The following table contains the calculated minimum direct gap and electronic permittivity for 13 crystals of space group Fm-3m. All values were obtained with LDA in VASP 6.6.1. The calculations say nothing about whether each of these crystals can be prepared. Some have only been proposed in theory.

\begin{tabular}{lrr}
\hline
crystal & minimum direct gap (eV) & electronic relative permittivity \\
\hline
Sr2ZrTiO6 & 2.40 & 5.3 \\
Cs2YAgF6 & 3.28 & 2.7 \\
Rb2TeCl6 & 2.54 & 3.9 \\
Cs2RbYF6 & 6.35 & 2.3 \\
SrZr2PbO6 & 3.12 & 5.8 \\
K2TaNbO6 & 1.77 & 6.0 \\
Cs2LiYF6 & 7.75 & 2.6 \\
SrHf2PbO6 & 3.24 & 5.6 \\
BaSrTi2O6 & 1.76 & 6.6 \\
Cs2NaYF6 & 7.37 & 2.4 \\
Ba2ZrSnO6 & 4.37 & 4.6 \\
Ba2ScTaO6 & 3.07 & 5.0 \\
SrTi2PbO6 & 1.91 & 7.5 \\
\hline
\end{tabular}

Crystals with a larger minimum direct gap generally had a lower electronic permittivity, although the trend was not strict. For SrHf2PbO6 and Rb2TeCl6, the relation was reversed: SrHf2PbO6 had the larger minimum direct gap (3.24 eV, compared with 2.54 eV), yet its electronic permittivity (5.6) was higher than that of Rb2TeCl6 (3.9).